# Ionisation energy and minimum direct gap for films with (11-20) faces

Here are ionisation energy and minimum direct gap for 12 films with (11-20) faces. The calculations used PBEsol+D3 and were carried out in SIESTA 5.4.2. The crystal structures were relaxed with PBE before these calculations.

| crystal | crystal structure | film | ionisation energy (eV) | minimum direct gap (eV) |
|---|---|---|---|---|
| InCuO2(11-20) | P6_3/mmc | 6.7 Å | 4.8 | 0.32 |
| Al2InSb3(11-20) | P3m1 | 6.7 Å | 4.8 | 0.38 |
| InN(11-20) | wurtzite | 9.0 Å | 5.3 | 0.44 |
| InAlN2(11-20) | P3m1 | 10.0 Å | 5.3 | 1.03 |
| Cd3Hg2SeS4(11-20) | R3m | 8.5 Å | 5.7 | 1.35 |
| AlGa4Sb5(11-20) | R3m | 4.4 Å | 4.8 | 1.39 |
| MgCd4Se5(11-20) | R3m | 6.5 Å | 5.7 | 1.78 |
| AlGaO3(11-20) | R3c | 7.4 Å | 7.1 | 2.09 |
| AlIn2P3(11-20) | P3m1 | 4.1 Å | 5.6 | 2.10 |
| MgZnO2(11-20) | P3m1 | 8.2 Å | 5.5 | 2.13 |
| MgZn3Se2S2(11-20) | P3m1 | 4.0 Å | 6.1 | 3.26 |
| MgZn4SeS4(11-20) | R3m | 3.9 Å | 6.2 | 3.41 |

AlGaO3(11-20) and MgZnO2(11-20) share almost the same minimum direct gap: 2.09 eV against 2.13 eV. Their ionisation energy differs clearly: 7.1 eV against 5.5 eV. A larger minimum direct gap tends to go with a higher ionisation energy. Compare AlGa4Sb5(11-20) with InN(11-20). The minimum direct gap of AlGa4Sb5(11-20), 1.39 eV, is larger than the 0.44 eV of InN(11-20). The ionisation energy of AlGa4Sb5(11-20), 4.8 eV, is lower than the 5.3 eV of InN(11-20). This goes against the tendency. The 5 crystals that contain indium have a mean ionisation energy of 5.2 eV. The others have a mean of 5.9 eV.